## Table of minimum direct gap, density and volume per atom for crystals that contain silicon

I have now computed minimum direct gap, density and volume per atom for 14 crystals that contain silicon with PBEsol, running GPAW, and the results are collected in the following table. I list the mean atomic mass for reference. It comes from the chemical formula, not from the calculations.

```
crystal                    mean atomic mass (u)  minimum direct gap (eV)  density (g/cm³)  volume per atom (Å³)
SiGe (Ama2)                                  50                     0.36             3.90                21.442
ZrSi5Ge2C4 (R3)                              35                     0.88             4.21                13.981
HfSiO4 (P321)                                45                     4.57             3.66                20.446
ZnCu2SiTe4 (I-42m)                           91                     0.26             5.84                25.958
BaSiO3 (cubic perovskite)                    43                     1.55             6.49                10.920
ZrSi7C8 (P3m1)                               24                     1.00             3.61                11.030
Si7Ge (Amm2)                                 34                     0.52             2.73                20.441
Si3Ge7 (Imm2)                                59                     0.75             4.47                22.028
Cu2SiSe3 (Cc)                                65                     0.29             5.32                20.413
TiNiSi (half-Heusler)                        45                     1.29             5.32                14.020
Si7C (I-42m)                                 26                     0.26             2.53                17.126
SiC3 (R3m)                                   16                     2.91             3.30                 8.062
SiGe5 (P2/m)                                 65                     0.40             4.83                22.433
Ca2Si (Pnma)                                 36                     0.15             2.24                26.702
```

Of the crystals in the table, Ca2Si has the largest volume per atom (26.702 Å³) and SiC3 the smallest volume per atom (8.062 Å³). As far as I can see, the minimum direct gap tends to run against the volume per atom: where the volume per atom is larger, the minimum direct gap is usually smaller. The trend fails for HfSiO4 and ZrSi5Ge2C4. HfSiO4 leads in volume per atom, 20.446 Å³ to 13.981 Å³, and yet its minimum direct gap of 4.57 eV is larger than the 0.88 eV of ZrSi5Ge2C4. Si3Ge7 and Si7C break the tendency as well. In my results Si3Ge7 has the larger volume per atom, 22.028 Å³ against 17.126 Å³ for Si7C, while its minimum direct gap of 0.75 eV is larger than the 0.26 eV I obtained for Si7C. HfSiO4 and Cu2SiSe3 have nearly the same volume per atom (20.446 Å³ and 20.413 Å³), yet their minimum direct gap differs clearly, at 4.57 eV against 0.29 eV.